### Crystals of four elements: calculated densities of states near the Fermi level

Using WC as implemented in GPAW 26.7.0, we computed the densities of states near the Fermi level of 17 crystals of four elements. The table below summarizes these values. The crystal structures used here had been relaxed beforehand with a different method, r2SCAN. The column for mean atomic mass is derived from each formula and does not depend on the calculations.

<table>
<tr><th>crystal</th><th>mean atomic mass (u)</th><th>DOS within 0.2 eV of the Fermi level (states/eV per atom)</th></tr>
<tr><td>TiCo3Ru3Mo (P4mm)</td><td>78</td><td>1.168</td></tr>
<tr><td>TiNbMo2Si4 (Pmm2)</td><td>56</td><td>0.520</td></tr>
<tr><td>HfTiMo2N2 (Pm)</td><td>74</td><td>0.453</td></tr>
<tr><td>SrYFe2O5 (P4/mmm)</td><td>41</td><td>0.434</td></tr>
<tr><td>Cs2TeBrF6 (Fm-3m)</td><td>59</td><td>0.403</td></tr>
<tr><td>ZrNi2PtSi4 (Pm)</td><td>65</td><td>0.401</td></tr>
<tr><td>In2Ag2Au3Sn3 (Pm)</td><td>139</td><td>0.397</td></tr>
<tr><td>CoNiRuSi6 (Imm2)</td><td>43</td><td>0.346</td></tr>
<tr><td>In2Ag2Au3Sb3 (Pm)</td><td>140</td><td>0.344</td></tr>
<tr><td>InAg3Au2Sn2 (Pm)</td><td>134</td><td>0.326</td></tr>
<tr><td>Ni2PtIrSi4 (Pm)</td><td>77</td><td>0.275</td></tr>
<tr><td>Zr2Hf2CN3 (P3m1)</td><td>74</td><td>0.263</td></tr>
<tr><td>Zn3TeSeS (P3m1)</td><td>72</td><td>0.230</td></tr>
<tr><td>Ba2TiNbO6 (Fm-3m)</td><td>51</td><td>0.217</td></tr>
<tr><td>Nb2WCN2 (Pm)</td><td>68</td><td>0.192</td></tr>
<tr><td>ZnPb2TeSe2 (I4/mmm)</td><td>128</td><td>0.140</td></tr>
<tr><td>Cs2HgPbBr6 (P4/mmm)</td><td>115</td><td>0.025</td></tr>
</table>

Within this table, the mean atomic mass and the density of states near the Fermi level show no clear relation to each other. The highest density of states near the Fermi level in the table belongs to TiCo3Ru3Mo (1.168 states/eV per atom), and the lowest belongs to Cs2HgPbBr6 (0.025 states/eV per atom).

These results do not indicate whether each crystal can be made in practice, and some of the structures exist only on paper.